The table lists the band gap and effective electron mass of 7 crystals that contain boron, calculated with HSE06 in VASP. The structures used here come from an earlier relaxation with r2SCAN.

```
crystal          band gap (eV)  electron mass (mₑ)
LiBS2 (I-42d)             3.40               0.404
AgBO2 (I-42d)             2.89               0.475
B3AsP2 (P3m1)             1.79               0.296
NaBO2 (I-42d)             8.20               0.543
AuBS2 (I-42d)             2.54               0.243
Sc2In2BN5 (R3m)           1.98               0.358
B5SbAs4 (R3m)             1.28               0.285
```

With some exceptions, the crystals with larger band gaps are also those with larger effective electron masses. The tendency does not hold for AuBS2 and B3AsP2. The band gap of AuBS2, 2.54 eV, is larger than that of B3AsP2, 1.79 eV, but its effective electron mass, 0.243 mₑ, is smaller than the 0.296 mₑ of B3AsP2.